Computed density and mean nearest-neighbour distance of crystals of two elements

For 20 crystals of two elements, the density and mean nearest-neighbour distance were calculated with AM05 in Quantum ESPRESSO and collected in the table below. The mean atomic mass in the table was not a result of the calculations but followed from the formula.

| crystal | structure | density (g/cm³) | mean atomic mass (u) | mean nearest-neighbour distance (Å) |
|---|---|---|---|---|
| SiO2 | P3_121 | 2.5 | 20.0 | 1.62 |
| Li2S | antifluorite | 1.7 | 15.3 | 2.46 |
| WSi2 | I4/mmm | 10.0 | 80.0 | 2.60 |
| BiSe | rock salt | 8.6 | 144.0 | 3.03 |
| SiC | zinc blende | 3.2 | 20.0 | 1.89 |
| FeNi3 | Cu3Au type | 9.2 | 58.0 | 2.46 |
| ZrSe2 | P4_2/nmc | 5.9 | 83.1 | 2.68 |
| NbAs | I4_1md | 8.1 | 83.9 | 2.60 |
| Si3P4 | I-43d | 2.7 | 29.7 | 2.27 |
| RuSi | P2_13 | 8.4 | 64.6 | 2.38 |
| Lu2O3 | R-3c | 10.2 | 79.6 | 2.15 |
| CsF | rock salt | 4.6 | 76.0 | 3.02 |
| Ir3Si | Cu3Au type | 18.5 | 151.2 | 2.68 |
| Si3Sn5 | Cm | 4.9 | 84.7 | 2.63 |
| CdAu | CsCl type | 14.0 | 154.7 | 2.88 |
| SiC | wurtzite | 3.2 | 20.0 | 1.89 |
| SiS2 | Fd-3m | 1.3 | 30.7 | 2.11 |
| LiAu | CsCl type | 11.8 | 102.0 | 2.65 |
| Li2O | antifluorite | 2.0 | 10.0 | 1.99 |
| WO2 | P4_2/mnm | 10.9 | 71.9 | 1.97 |

The mean nearest-neighbour distance was largest for BiSe and smallest for SiO2, with values of 3.03 Å and 1.62 Å. In most pairs of crystals, the one with the higher mean atomic mass also had the larger mean nearest-neighbour distance. WO2 and Li2S did not fit this. The mean atomic mass of WO2 was higher (71.9 u against 15.3 u), but its mean nearest-neighbour distance, 1.97 Å, was smaller than the 2.46 Å of Li2S.